### Crystals of two elements: calculated minimum optical phonon frequency, density and mean nearest-neighbour distance

For 10 crystals of two elements, the minimum optical phonon frequency, density and mean nearest-neighbour distance were calculated with CHGNet 0.3.0+D3(BJ) using the chgnet package, and the results are collected in the table below. The mean atomic mass in the table is not a calculated result but follows directly from the chemical formula.

```
crystal  structure  min. optical phonon at Γ (cm⁻¹)  mean atomic mass (u)  density (g/cm³)  mean nearest-neighbour distance (Å)
ScF3     ReO3 type                              107                 25.49             2.55                                2.026
GeO2          Pa-3                              171                 34.88             6.51                                1.937
YF3      ReO3 type                               35                 36.48             2.87                                2.194
InF3     ReO3 type                               22                 42.95             3.93                                2.085
ZnS       wurtzite                               85                 48.72             4.14                                2.332
Sb2O3        Fd-3m                               41                 58.30             5.98                                2.018
Ta2O5       P2_1/m                               69                 63.13             8.58                                1.869
GaSe         P-6m2                               17                 74.35             5.19                                2.445
ZnTe        P6_3mc                               15                 96.49             5.67                                2.636
HgS       wurtzite                               29                116.33             7.41                                2.559
```

There is a broad tendency for a larger mean nearest-neighbour distance to go with a lower minimum optical phonon frequency. For ScF3 and Ta2O5 the pattern is reversed: ScF3 has the larger mean nearest-neighbour distance (2.026 Å vs 1.869 Å) but the higher minimum optical phonon frequency (107 cm⁻¹ vs 69 cm⁻¹).